Listed below are 11 copper-doped crystals with their substitution energy and distance to the site's neighbours, all calculated with PET-OMat-S using UPET.

```
crystal,crystal structure,defect,substitution energy (eV),mean distance to neighbours (Å)
LiPd2Sn,Heusler,"Cu-doped, cell of 32 atoms",1.017,2.727
MgMn2Te3,P-3m1,"Cu-doped, cell of 36 atoms",0.206,2.914
CdSe,zinc blende,"Cu-doped, cell of 32 atoms",1.306,2.458
HfO2,P2_1/c,"Cu-doped, cell of 24 atoms",11.619,2.171
TiCoNiSi6,P3m1,"Cu-doped, cell of 36 atoms",1.818,2.385
AlFe3,Fm-3m,"Cu-doped, cell of 32 atoms",0.622,2.484
CdSO4,Pmn2_1,"Cu-doped, cell of 24 atoms",2.347,2.239
V3Pt,Pm-3n,"Cu-doped, cell of 32 atoms",1.810,2.652
CdAl2O4,spinel,"Cu-doped, cell of 28 atoms",1.364,2.019
KMgF3,cubic perovskite,"Cu-doped, cell of 35 atoms",6.304,2.073
ZnO,rock salt,"Cu-doped, cell of 32 atoms",1.934,2.169
```

Crystals with a higher substitution energy tend to have a smaller distance to the site's neighbours. Cu-doped CdSO4 has a higher substitution energy than Cu-doped CdAl2O4, 2.347 eV against 1.364 eV. Its distance to the site's neighbours is nevertheless larger, 2.239 Å against 2.019 Å. Cu-doped HfO2 has the highest substitution energy in the set, 11.619 eV, while Cu-doped MgMn2Te3 has the lowest substitution energy, 0.206 eV. The defects considered here are neutral. Defect energies are given for exchange of atoms with the pure elements.